Crystals that contain gallium compared by formation energy, density and volume per atom

The table lists the formation energy, density and volume per atom of 15 crystals that contain gallium, calculated with PBEsol in VASP. The calculations do not produce the mean atomic mass. It follows from the formula.

| crystal | structure | formation energy (eV/atom) | density (g/cm³) | mean atomic mass (u) | volume per atom (Å³) |
|---|---|---|---|---|---|
| Li3GaIn2O6 | C2/m | -1.88 | 5.6 | 34.7 | 10.3 |
| Al2GaPN4 | I-42m | -0.65 | 4.0 | 26.3 | 11.0 |
| HfGa4Si2GeO14 | Cm | -2.34 | 5.3 | 36.8 | 11.5 |
| Al2Ga4PN5 | P1 | -0.69 | 4.9 | 36.2 | 12.4 |
| Mn2GaInNi4 | R-3m | -0.18 | 8.8 | 66.1 | 12.4 |
| Al2Ga4P3N3 | Cm | -0.47 | 4.3 | 39.0 | 15.2 |
| Zn4Al7Ga | R3m | 0.05 | 4.1 | 43.3 | 17.5 |
| LaGa5Pt | P4/mmm | -0.60 | 8.4 | 97.5 | 19.3 |
| AlGa2BAs4 | R3m | -0.12 | 4.8 | 59.6 | 20.5 |
| AlGa2InP4 | P3m1 | -0.36 | 3.9 | 50.6 | 21.5 |
| Mg4GaSb | R-3m | -0.22 | 3.3 | 48.1 | 23.9 |
| AlGa2InSb3As | Pm | -0.10 | 5.2 | 90.2 | 28.6 |
| Al2Ga5InSb8 | Cm | -0.09 | 5.3 | 93.2 | 29.5 |
| AlGa2InSb4 | R3m | -0.09 | 5.3 | 96.0 | 30.3 |
| LaAlGaSb3 | P3m1 | -0.18 | 4.9 | 100.1 | 33.7 |

As a rule, the volume per atom is larger where the mean atomic mass is higher. The tendency does not hold for Mn2GaInNi4 and Mg4GaSb. Although Mn2GaInNi4 has a higher mean atomic mass (66.1 u against 48.1 u), its volume per atom is smaller than that of Mg4GaSb (12.4 Å³ against 23.9 Å³). A similar mean atomic mass, 97.5 u for LaGa5Pt and 96.0 u for AlGa2InSb4, does not bring a similar volume per atom. The values are 19.3 Å³ and 30.3 Å³. The 5 crystals that contain antimony have a mean volume per atom of 29.2 Å³, the others a mean of 15.2 Å³. The volume per atom ranges from 10.3 Å³ for Li3GaIn2O6 to 33.7 Å³ for LaAlGaSb3.